# Table of maximum shift of a host atom and density of states near the Fermi level for hydrogen interstitials

Listed here are maximum shift of a host atom and density of states near the Fermi level for 12 hydrogen interstitials. They were obtained from calculations with Quantum ESPRESSO at the PBEsol level.

| crystal | crystal structure | defect | max. shift of a host atom (Å) | DOS within 0.4 eV of the Fermi level (states/eV per atom) |
|---|---|---|---|---|
| Ti3Au | Pm-3n | H interstitial, cell of 33 atoms | 0.061 | 1.01 |
| Ir | fcc | H interstitial, cell of 37 atoms | 0.044 | 0.93 |
| VO2 | P4_2/mnm | H interstitial, cell of 25 atoms | 0.223 | 0.48 |
| YSe | rock salt | H interstitial, cell of 33 atoms | 0.217 | 0.48 |
| NbVCN | P3m1 | H interstitial, −1.5% biaxial strain in the (0001) plane, cell of 37 atoms | 0.048 | 0.44 |
| PdTeSe | P3m1 | H interstitial, cell of 28 atoms | 0.385 | 0.42 |
| WN | NiAs type | H interstitial, cell of 37 atoms | 0.085 | 0.41 |
| MoN | P6_3/mmc | H interstitial, cell of 33 atoms | 0.079 | 0.39 |
| HfTiCN | R3m | H interstitial, cell of 29 atoms | 0.124 | 0.29 |
| WMo2C3 | P-6m2 | H interstitial, cell of 25 atoms | 0.043 | 0.17 |
| HfB2 | P6/mmm | H interstitial, +1.6% biaxial strain in the (0001) plane, cell of 25 atoms | 0.050 | 0.13 |
| NbN | WC type | H interstitial, cell of 37 atoms | 0.058 | 0.10 |

In these data the maximum shift of a host atom is not a useful indicator of the density of states near the Fermi level. The highest density of states near the Fermi level in the table belongs to the H interstitial in Ti3Au (1.01 states/eV per atom), the lowest to the H interstitial in NbN (0.10 states/eV per atom).